### How point defects in crystals that contain oxygen compare in maximum atomic spin moment and maximum gap near the Fermi level

Each of the 10 point defects in crystals that contain oxygen in this table has its maximum atomic spin moment and maximum gap near the Fermi level from an SCAN+rVV10 calculation run in VASP 6.6.1. Before these calculations, the crystal structures were relaxed with HSE06.

```
crystal    crystal structure                                      defect  max. spin moment of an atom (μB)  max. gap near the Fermi level (eV)
GeO2                  P3_121                  Bi-doped, cell of 27 atoms                             0.237                                 2.1
HfO2                  P2_1/c                  Br-doped, cell of 24 atoms                             0.331                                 3.2
TiZnO3                   R3c                  As-doped, cell of 40 atoms                             0.343                                 0.9
SrCa4O5                 C2/m                   P-doped, cell of 30 atoms                             0.345                                 1.9
MgAl2O4                 Cmcm                  As-doped, cell of 70 atoms                             0.389                                 2.7
Bi2S3O12                C2/c                   P-doped, cell of 34 atoms                             0.391                                 1.9
La2MgHfO6             P2_1/c                                     4.17% N                             0.540                                 3.0
SiO2                  rutile                  Ir-doped, cell of 48 atoms                             0.659                                 3.3
Ga4CdO7                 C2/c  Ga vacancy (site 2 of 2), cell of 23 atoms                             0.737                                 1.1
BaLa2PdO5             P4/mbm                  Fe-doped, cell of 36 atoms                             3.541                                 1.5
```

Set against each other, the maximum atomic spin moments and maximum gaps near the Fermi level of these crystals scatter without a clear pattern. The largest maximum gap near the Fermi level in the table belongs to Ir-doped SiO2, at 3.3 eV, and the smallest maximum gap near the Fermi level to As-doped TiZnO3, at 0.9 eV. The maximum atomic spin moment of As-doped TiZnO3 is 0.343 μB, almost that of P-doped SrCa4O5, 0.345 μB. Their maximum gaps near the Fermi level, 0.9 eV and 1.9 eV, are clearly apart.